Below are 10 sheets that contain tellurium. Their energy above the bulk, layer spacing and minimum direct gap were calculated using r2SCAN+D3(BJ)-ATM as implemented in the unnamed code.

| crystal | form | energy above the bulk (J/m²) | layer spacing (Å) | minimum direct gap (eV) |
|---|---|---|---|---|
| Bi2Sb2Te3Se3 | 3 layers | 0.3 | 10.180 | 0.58 |
| Ga2TeSe | 4 layers | 0.2 | 8.311 | 0.67 |
| GaInTe2 | 2 layers | 0.2 | 8.802 | 1.31 |
| MoTeSe | 3 layers | 0.3 | 7.027 | 1.28 |
| Al2GaInTeSe3 | 4 layers | 0.2 | 8.439 | 1.29 |
| GaTeCl | 3 layers | 0.2 | 7.281 | 2.76 |
| CdMoTeO6 | 2 layers | 0.5 | 9.052 | 3.59 |
| GeBiTe3 | 3 layers | 0.2 | 7.315 | 0.95 |
| GeSbTe3 | 2 layers | 0.3 | 7.219 | 0.96 |
| ScSbTe3 | 3 layers | 0.3 | 10.389 | 0.93 |

CdMoTeO6 has the largest minimum direct gap in the table (3.59 eV), and Bi2Sb2Te3Se3 the smallest minimum direct gap (0.58 eV). In this table there is no clear relation between layer spacing and minimum direct gap. The mean minimum direct gap is 0.82 eV for the 3 crystals that contain antimony and 1.69 eV for the others.